Table of point defects in crystals that contain oxygen with change in volume per atom and maximum gap near the Fermi level

We calculate change in volume per atom and maximum gap near the Fermi level for 12 point defects in crystals that contain oxygen with PBE, running CP2K 2026.2, and list the results below.

```json
[
  {"crystal": "ZrTiPb2O6", "crystal structure": "P4mm", "defect": "16.7% P", "change in volume (%)": 19.41, "max. gap near the Fermi level (eV)": 0.744},
  {"crystal": "TiSi2GeN4O2", "crystal structure": "P1", "defect": "25% Cl", "change in volume (%)": 7.44, "max. gap near the Fermi level (eV)": 2.943},
  {"crystal": "Ba2ZrHfO6", "crystal structure": "P4/mmm", "defect": "8.33% Cl", "change in volume (%)": 5.23, "max. gap near the Fermi level (eV)": 2.977},
  {"crystal": "HfSiO4", "crystal structure": "F-43m", "defect": "Al-doped, cell of 24 atoms", "change in volume (%)": 2.77, "max. gap near the Fermi level (eV)": 5.513},
  {"crystal": "WO3", "crystal structure": "P4/ncc", "defect": "Nb-doped, cell of 32 atoms", "change in volume (%)": 2.29, "max. gap near the Fermi level (eV)": 0.604},
  {"crystal": "AlInCdO4", "crystal structure": "R3m", "defect": "Ge-doped, cell of 28 atoms", "change in volume (%)": 1.95, "max. gap near the Fermi level (eV)": 0.673},
  {"crystal": "HfO2", "crystal structure": "P4_2/nmc", "defect": "25% N, +1% biaxial strain in the (001) plane", "change in volume (%)": 0.92, "max. gap near the Fermi level (eV)": 1.727},
  {"crystal": "ZrHfO4", "crystal structure": "Pc", "defect": "6.25% F", "change in volume (%)": 0.57, "max. gap near the Fermi level (eV)": 3.757},
  {"crystal": "La2O3", "crystal structure": "P-3m1", "defect": "F-doped, cell of 30 atoms", "change in volume (%)": 0.48, "max. gap near the Fermi level (eV)": 3.797},
  {"crystal": "TaNbO5", "crystal structure": "Pm", "defect": "Ti-doped, cell of 28 atoms", "change in volume (%)": -0.69, "max. gap near the Fermi level (eV)": 1.731},
  {"crystal": "ScZnInO4", "crystal structure": "R3m", "defect": "Ge-doped, cell of 28 atoms", "change in volume (%)": -1.07, "max. gap near the Fermi level (eV)": 1.323},
  {"crystal": "Cd4SiSnO8", "crystal structure": "F-43m", "defect": "12.5% Al", "change in volume (%)": -3.07, "max. gap near the Fermi level (eV)": 0.242}
]
```

Comparing the maximum gap near the Fermi level with the change in volume per atom across the table reveals no clear pattern. The change in volume per atom spans from -3.07 % for Cd4SiSnO8 with 12.5% Al to 19.41 % for ZrTiPb2O6 with 16.7% P.